Volumes per atom for a set of crystals of four elements

Calculated volumes per atom are given for 11 crystals of four elements. The calculations used PET-OMat-S and were run in UPET. Mean atomic masses follow from the formula of each crystal and are not results of the calculations.

```
crystal	structure	volume per atom (Å³)	mean atomic mass (u)
NaLiAu2Ge2	Imm2	19.6	95
FePtSiGe	P2_1	13.8	88
Na2Sb2TeSe3	Pm	28.0	82
Ga2In2As3P	Fmm2	25.8	78
Rb2InAgCl6	Fm-3m	29.4	61
TiCo2PtSi4	Pm	13.6	59
HfTiCrN3	Imm2	10.2	53
La2TiRuO6	Fm-3m	12.4	52
ZrHf2SiO8	Pm	11.6	50
Ti2NiCN2	P3m1	10.2	32
LiAlAs2O7	C2	11.3	27
```

FePtSiGe and TiCo2PtSi4 have nearly the same volume per atom (13.8 Å³ and 13.6 Å³) but clearly different mean atomic masses (88 u and 59 u). A larger volume per atom mostly goes with a higher mean atomic mass in this set.

A counterexample is Rb2InAgCl6 against NaLiAu2Ge2: its volume per atom is larger (29.4 Å³ against 19.6 Å³), but its mean atomic mass of 61 u is lower than the 95 u of NaLiAu2Ge2. One more exception is given by Ga2In2As3P and FePtSiGe. Although the volume per atom of Ga2In2As3P is larger (25.8 Å³ compared with 13.8 Å³), the mean atomic mass of Ga2In2As3P is lower (78 u compared with 88 u). For the 4 crystals in the table that contain titanium, the volume per atom averages 11.6 Å³. The remaining crystals average 19.9 Å³.